Using RPBE in Quantum ESPRESSO, the electron affinity, band gap and ionisation energy were calculated for 8 films with (110) faces, and these values make up the table below. Before these calculations, the structures of the crystals had been relaxed with a different method, PBEsol.

```
crystal,crystal structure,film,electron affinity (eV),band gap (eV),ionisation energy (eV)
CsF(110),rock salt,8.5 Å,0.875,4.1,5.02
ZrHfO4(110),I4_1/a,7.1 Å,1.975,3.7,5.63
C(110),diamond,"3.8 Å, H-capped",1.154,2.6,3.79
TiO2(110),I4_1/amd,9.3 Å,4.245,2.3,6.58
NaBS2(110),P2_1/c,8.5 Å,2.914,2.1,5.00
CdTe(110),zinc blende,20.6 Å,3.920,1.2,5.13
CdSe(110),zinc blende,17.2 Å,4.394,1.2,5.56
ScCoTe(110),half-Heusler,8.4 Å,3.241,0.2,3.40
```

The two ends of the range of band gap are CsF(110), with the largest band gap of 4.1 eV, and ScCoTe(110), with the smallest band gap of 0.2 eV. There is a tendency in the table for a larger band gap to go together with a smaller electron affinity, even if not every crystal fits it. Not all crystals fit this pattern, as the case of TiO2(110) and ScCoTe(110) shows: the band gap of TiO2(110) is larger (2.3 eV against 0.2 eV), while its electron affinity is larger (4.245 eV against 3.241 eV).